Each row of the table is one of 9 crystals that contain oxygen. The columns give the minimum direct gap and effective electron mass from r2SCAN calculations. The unnamed code was used for all of them. Before these calculations, all structures had been relaxed with LDA.

```
crystal,structure,minimum direct gap (eV),electron mass (mₑ)
ZrHfO4,P-4m2,5.00,0.85
ScAlGa2O6,Cm,4.27,0.40
LaNb2AlO8,C2,3.75,1.09
InBiSO2,I4mm,1.53,0.68
MgIn2SiO6,I4/m,1.47,0.26
ZnIn2SiO6,I4/m,1.43,0.28
RbVCrO6,Imma,1.14,0.50
In2CdSiO6,I4/m,1.06,0.31
NbSbO4,Cmmm,0.47,0.25
```

The minimum direct gap and the effective electron mass tend to go together. A larger minimum direct gap mostly comes with a larger effective electron mass. One exception is ScAlGa2O6 against InBiSO2. ScAlGa2O6 has the larger minimum direct gap (4.27 eV against 1.53 eV). Yet its effective electron mass is smaller: 0.40 mₑ against 0.68 mₑ.